## Calculated change in volume per atom and distance to the site's neighbours for point defects in crystals that contain niobium

The table lists the change in volume per atom and distance to the site's neighbours of 11 point defects in crystals that contain niobium, calculated with PBEsol in VASP.

| crystal | crystal structure | defect | change in volume (%) | mean distance to neighbours (Å) |
|---|---|---|---|---|
| Y2Nb2SeSN4 | P-6m2 | 25% C | 1.70 | 2.1295 |
| Nb3Pb | Pm-3n | Ga-doped, cell of 32 atoms | -1.15 | 2.8548 |
| TaNbN | P3m1 | W-doped, cell of 27 atoms | -0.47 | 2.1451 |
| Ba3SrNb2O9 | P-3m1 | K-doped, cell of 30 atoms | -0.62 | 2.9680 |
| TaNbP2 | Pc | 6.25% Si | 0.30 | 2.5547 |
| Nb4CN3 | Cmmm | 16.7% B | 1.45 | 2.2279 |
| TiNb3Al2C2 | P3m1 | Ge-doped, cell of 32 atoms | -0.43 | 2.9453 |
| Ti2NbCo9 | Cmmm | 5.56% Ni | 0.14 | 2.5120 |
| TaNbSi4 | P2 | 4.17% Al | 0.50 | 2.8496 |
| TiNbAlC | P-6m2 | 25% Sn | 1.65 | 2.9937 |
| Nb6BiSb | Pm-3 | In-doped, cell of 32 atoms | 0.29 | 2.9519 |

With 2.9937 Å, TiNbAlC with 25% Sn shows the largest distance to the site's neighbours of the crystals listed, whereas Y2Nb2SeSN4 with 25% C shows the smallest distance to the site's neighbours, 2.1295 Å. Within the present data, the change in volume per atom gives no clear indication of the distance to the site's neighbours. The 3 crystals that contain nitrogen have a mean distance to the site's neighbours of 2.1675 Å, the others one of 2.8287 Å.